# Summary of volumes per atom across crystals that contain oxygen

For 14 crystals that contain oxygen, the table lists volumes per atom. These are calculated values, obtained with PBE in the unnamed plane-wave code. I worked out the mean atomic mass from each formula, so it isn't a product of the calculations.

| crystal | mean atomic mass (u) | volume per atom (Å³) |
|---|---|---|
| CaO (I4/mcm) | 28.0 | 18.79 |
| Si3Ge5O16 (Imm2) | 29.3 | 9.08 |
| AgO3 (P6_3/mmc) | 39.0 | 12.97 |
| ZnO (Pm-3n) | 40.7 | 15.08 |
| Ga3O2 (Fmm2) | 48.2 | 16.16 |
| SnO2 (Pm) | 50.2 | 12.58 |
| RuWO4 (P2/m) | 58.2 | 11.09 |
| SnTeO3 (R3c) | 58.9 | 17.51 |
| InCdS2O (P4/mmm) | 61.5 | 21.23 |
| Cd3O2 (R-3m) | 73.8 | 18.77 |
| LuAg3O3 (P3m1) | 78.1 | 16.45 |
| SnPbO2 (P4mm) | 89.5 | 20.36 |
| Ca2Ta3O (P4mm) | 106.5 | 23.34 |
| Bi2Te2O (P4/nmm) | 137.8 | 28.73 |

If you compare two crystals, the one with the larger volume per atom usually has the higher mean atomic mass as well. CaO has a larger volume per atom than RuWO4 (18.79 Å³ against 11.09 Å³), but its mean atomic mass, 28.0 u, is lower than that of RuWO4, 58.2 u. CaO and Cd3O2 have almost the same volume per atom (18.79 Å³ and 18.77 Å³), but their mean atomic mass differs clearly (28.0 u against 73.8 u).